For 12 crystals that contain molybdenum we calculated the densities of states near the Fermi level with MS-PBEl in VASP 6.6.1, and the table collects the results. These calculations use structures that were relaxed with a different method, r2SCAN. We didn't compute the mean atomic mass. It is set by the formula of each crystal.

| crystal | DOS within 0.2 eV of the Fermi level (states/eV per atom) | mean atomic mass (u) |
|---|---|---|
| MoSi3C4 (P3m1) | 0.161 | 28.53 |
| TaWMo2P4 (Pmm2) | 0.430 | 85.07 |
| Ti2WMoSi4 (Pmm2) | 0.438 | 60.98 |
| TaWMo2N4 (Pmm2) | 0.467 | 76.59 |
| TaWMoN3 (R3) | 0.473 | 83.79 |
| TaWMoP3 (R3) | 0.478 | 92.28 |
| Ti3MoN4 (Pmmm) | 0.486 | 36.95 |
| TaWMo2As4 (Pmm2) | 0.500 | 107.05 |
| W3Mo2N5 (P-6m2) | 0.561 | 81.35 |
| TaWMoAs3 (R3) | 0.571 | 114.25 |
| Pd3Rh5Mo (Imm2) | 0.935 | 103.31 |
| Ta5Mo (Cmmm) | 1.117 | 166.78 |

As a rough pattern, crystals with a higher density of states near the Fermi level also tend to have a higher mean atomic mass, though not every pair follows it. One pair that breaks the pattern is Ti3MoN4 and TaWMo2P4. The density of states near the Fermi level of Ti3MoN4 is 0.486 states/eV per atom and that of TaWMo2P4 is 0.430 states/eV per atom, yet the mean atomic mass of Ti3MoN4, 36.95 u, is lower than the 85.07 u of TaWMo2P4.

Comparing W3Mo2N5 with TaWMoP3 likewise goes against the trend. With 0.561 states/eV per atom, W3Mo2N5 has a higher density of states near the Fermi level than TaWMoP3 at 0.478 states/eV per atom, but W3Mo2N5 ends up with a mean atomic mass of 81.35 u, which is lower than the 92.28 u we get for TaWMoP3. TaWMoP3 and Ti3MoN4 have nearly the same density of states near the Fermi level, 0.478 states/eV per atom and 0.486 states/eV per atom, but their mean atomic mass differs clearly: 92.28 u against 36.95 u.